We calculated the Poisson's ratio, density and formation energy of 16 crystals that contain indium with PET-OMAD-S+D3(BJ). The calculations were run in UPET, and the results are collected in the table below. The mean atomic mass is given from the formula of each crystal. No calculation of the structure enters it. Calculations of this kind do not show whether all of these crystals can be made. Some of them exist only on paper.

```
crystal,Poisson's ratio,density (g/cm³),mean atomic mass (u),formation energy (eV/atom)
Al3In2As5 (Imm2),0.304,4.720,68.52,-0.2607
Al5Ga2In3As10 (Pm),0.297,4.806,68.40,-0.2572
Al3In5P4N4 (P3m1),0.345,4.864,52.19,-0.1856
InSb3S6 (R3m),0.291,5.094,67.25,-0.4560
Al2GaInSb4 (P1),0.288,5.152,90.69,-0.0209
Sc4AlInN6 (C2/m),0.222,5.263,33.81,-1.6657
Al2GaIn3Sb6 (Cm),0.295,5.430,99.89,-0.0003
YInB2N4 (R3m),0.233,5.492,35.17,0.1582
Sc2AlInN4 (Cm),0.228,5.656,35.97,-1.3751
In6SbAs4P (Pm),0.317,5.678,95.11,-0.0935
ZnIn2Se4 (Ama2),0.287,5.758,87.27,-0.5000
YSc3InN5 (Cm),0.226,5.765,40.86,-1.6933
AlGaInN3 (P2_1),0.288,5.834,42.26,-0.7657
GaInSb2 (Ima2),0.299,5.851,107.02,-0.0121
Y2Sc4GaInN8 (Pm),0.252,5.859,40.89,-1.5948
YInN2 (I4_1/amd),0.254,7.295,57.94,-0.9734
```

The Poisson's ratio ranges from 0.222 for Sc4AlInN6 to 0.345 for Al3In5P4N4. Broadly, the mean atomic mass follows the Poisson's ratio: a higher Poisson's ratio mostly goes with a higher mean atomic mass.

Al3In5P4N4 and Al2GaInSb4 show an exception. The Poisson's ratio is higher for Al3In5P4N4 (0.345, against 0.288 for Al2GaInSb4), yet the mean atomic mass of Al3In5P4N4 is lower: 52.19 u against 90.69 u. Another case that does not follow the tendency involves Al3In2As5 and Al2GaIn3Sb6. With 0.304, the Poisson's ratio of Al3In2As5 is higher than the 0.295 of Al2GaIn3Sb6, while the mean atomic mass of Al3In2As5 is lower, 68.52 u against 99.89 u. For the 4 crystals that contain scandium, the mean Poisson's ratio comes to 0.232. The remaining crystals give a mean of 0.291.